**Crystals that contain oxygen: volume per atom and density**

We use the unnamed code with PBE to calculate the volume per atom and density of 9 crystals that contain oxygen. The table shows the results. The mean atomic mass does not come from the calculations. It follows directly from the chemical formula. Because PBE usually overestimates volumes slightly, the densities here are likely slightly too low.

```
crystal            volume per atom (Å³)  density (g/cm³)  mean atomic mass (u)
Ni2O (Pnnm)                       10.35             7.13                 44.46
CdHg2O3 (C2)                      16.86             9.22                 93.60
CdSn2O3 (P6/mmm)                  16.43             6.70                 66.30
TaAl3O (P6/mmm)                   20.97             4.40                 55.58
Zn4HO4 (P2/m)                     11.47             5.25                 36.28
Pb3O (Fm-3m)                      24.64            10.74                159.40
HgO (zinc blende)                 18.53             9.71                108.29
KNbO2 (P-3m1)                     13.16             5.17                 41.00
Cd3O (R32)                        19.63             7.47                 88.31
```

Of all the crystals here, Pb3O shows the largest volume per atom, at 24.64 Å³, while Ni2O shows the smallest volume per atom, at 10.35 Å³. The volume per atom and the mean atomic mass mostly rise together: a larger volume per atom usually comes with a higher mean atomic mass. The trend breaks for TaAl3O and CdHg2O3. Although the volume per atom of TaAl3O is larger (20.97 Å³, compared with 16.86 Å³ for CdHg2O3), the mean atomic mass of TaAl3O is lower (55.58 u, compared with 93.60 u).